# Crystals of the CsCl type: calculated density of states near the Fermi level and lattice parameter a

Listed below are 11 crystals of the CsCl type together with their density of states near the Fermi level and lattice parameter a, as calculated with PBEsol in VASP 6.6.1.

```
crystal  DOS within 0.2 eV of the Fermi level (states/eV per atom)  a (Å)
FeRu                                                         1.268   2.91
NiGe                                                         0.486   2.93
ZnPt                                                         0.475   3.04
TiIr                                                         1.708   3.08
ZnAl                                                         0.357   3.15
MgZn                                                         0.317   3.26
NaSi                                                         0.401   3.39
PbS                                                          0.339   3.58
YCd                                                          1.139   3.69
SnTe                                                         0.692   3.81
SnPb                                                         0.595   3.83
```

The lattice parameter a is largest for SnPb (3.83 Å) and smallest for FeRu (2.91 Å). No clear connection between the density of states near the Fermi level and the lattice parameter a emerges from these data.